## Table of mean nearest-neighbour distance, Young's modulus, elastic constant C44 and bulk modulus for crystals of space group I4_1/amd that contain oxygen

The following 6 crystals of space group I4_1/amd that contain oxygen are shown with mean nearest-neighbour distance, Young's modulus, elastic constant C44 and bulk modulus. The calculations used PBE and were run in VASP 6.6.1.

| crystal | mean nearest-neighbour distance (Å) | Young's modulus (GPa) | C44 (GPa) | bulk modulus (GPa) |
|---|---|---|---|---|
| LaAsO4 | 1.8490 | 95.57 | 39 | 104 |
| YAsO4 | 1.8200 | 140.83 | 59 | 123 |
| ScAsO4 | 1.7940 | 173.79 | 77 | 141 |
| SiO2 | 1.7726 | 368.26 | 163 | 224 |
| SnSiO4 | 1.7243 | 218.82 | 77 | 186 |
| YPO4 | 1.6840 | 158.17 | 70 | 132 |

At 163 GPa, the elastic constant C44 of SiO2 is the highest here. The elastic constant C44 of LaAsO4, 39 GPa, is the lowest. A higher Young's modulus goes with a higher elastic constant C44 in most cases here. The elastic constant C44 falls steadily in the series ScAsO4 77 GPa, YAsO4 59 GPa, LaAsO4 39 GPa, in which one element moves down its group. The table can be split by whether the crystals contain arsenic. The 3 that do have a mean elastic constant C44 of 58 GPa. The others have a mean of 103 GPa.